**Results for crystals of space group R-3m: bulk moduli**

The table lists the bulk moduli of 9 crystals of space group R-3m, calculated with PBEsol in the unnamed plane-wave code. No calculation is involved in the mean atomic mass. It is fixed by the formula.

```json
[
  {"crystal": "CrN", "mean atomic mass (u)": 33.00, "bulk modulus (GPa)": 277},
  {"crystal": "GeSb2Te4", "mean atomic mass (u)": 118.08, "bulk modulus (GPa)": 55},
  {"crystal": "Sm", "mean atomic mass (u)": 150.36, "bulk modulus (GPa)": 18},
  {"crystal": "In2Te3", "mean atomic mass (u)": 122.49, "bulk modulus (GPa)": 43},
  {"crystal": "AgInTe2", "mean atomic mass (u)": 119.47, "bulk modulus (GPa)": 62},
  {"crystal": "FeNi", "mean atomic mass (u)": 57.27, "bulk modulus (GPa)": 204},
  {"crystal": "TaCuN2", "mean atomic mass (u)": 68.13, "bulk modulus (GPa)": 217},
  {"crystal": "MgZnO2", "mean atomic mass (u)": 30.42, "bulk modulus (GPa)": 172},
  {"crystal": "PbSnS2", "mean atomic mass (u)": 97.51, "bulk modulus (GPa)": 60}
]
```

Where the bulk modulus is higher, the mean atomic mass is usually lower. TaCuN2 and MgZnO2 do not follow this: TaCuN2 has the higher bulk modulus (217 GPa against 172 GPa), but its mean atomic mass is higher (68.13 u against 30.42 u). Of all entries, the bulk modulus is highest for CrN, at 277 GPa, and lowest for Sm, at 18 GPa.